# Calculated distance to the site's neighbours, change in volume per atom and substitution energy for point defects in crystals that contain nitrogen

All 15 point defects in crystals that contain nitrogen in the table were run with MACE-MPA-0 in MACE 0.3.16, and the columns give distance to the site's neighbours, change in volume per atom and substitution energy.

```
crystal     crystal structure                                                               defect  mean distance to neighbours (Å)  change in volume (%)  substitution energy (eV)
Ge2SiN4                spinel                                           In-doped, cell of 28 atoms                             2.17                   2.9                      1.66
Zr2Hf2N3                  R3m  O-doped, −0.8% biaxial strain in the (0001) plane, cell of 28 atoms                             2.35                   0.1                     -1.54
Y2ScAlN4                 R-3m                                            O-doped, cell of 32 atoms                             2.36                  -0.1                     -3.20
ScAl2In3N6               P31m                                           Mg-doped, cell of 36 atoms                             2.09                  -0.9                     -1.49
ZrHfN2                   Pmma                                            O-doped, cell of 32 atoms                             2.35                   0.1                     -1.52
Hf2TiCN2                P-3m1                                           Zr-doped, cell of 24 atoms                             2.30                   0.5                      0.33
YAl3In2N6                P3m1                                            O-doped, cell of 48 atoms                             2.29                   0.1                     -3.03
Hf5C2N3                  C2/m                                            S-doped, cell of 30 atoms                             2.45                   2.6                      2.01
Nb4CN2                  I-4m2                                            P-doped, cell of 35 atoms                             2.38                   2.1                      1.78
ScN                 rock salt                                           Gd-doped, cell of 32 atoms                             2.35                   2.5                      1.38
Zr3Si3N8                   R3                                           Ge-doped, cell of 28 atoms                             2.43                   5.2                      4.70
CrWMo2N4                P-3m1                                           Mn-doped, cell of 32 atoms                             2.10                  -0.1                     -0.04
Ge3Sn3N8                  P-6                                            C-doped, cell of 28 atoms                             2.10                   0.5                      1.97
B6PN5                      Cm                                            O-doped, cell of 36 atoms                             1.72                   0.0                     -0.92
Sc4AlN5                  I4/m                                            S-doped, cell of 30 atoms                             2.42                   3.3                      0.96
```

Of all entries, Ge-doped Zr3Si3N8 shows the largest change in volume per atom, 5.2 %, and Mg-doped ScAl2In3N6 the smallest, -0.9 %. There is a tendency for substitution energy and change in volume per atom to rise together: where the substitution energy is higher, the change in volume per atom is usually larger too. Compare C-doped Ge3Sn3N8 with S-doped Sc4AlN5: C-doped Ge3Sn3N8 has the higher substitution energy, 1.97 eV against 0.96 eV, while its change in volume per atom of 0.5 % is smaller than the 3.3 % of S-doped Sc4AlN5. For these defects, the charge is neutral and the reference for exchanged atoms is the pure elements.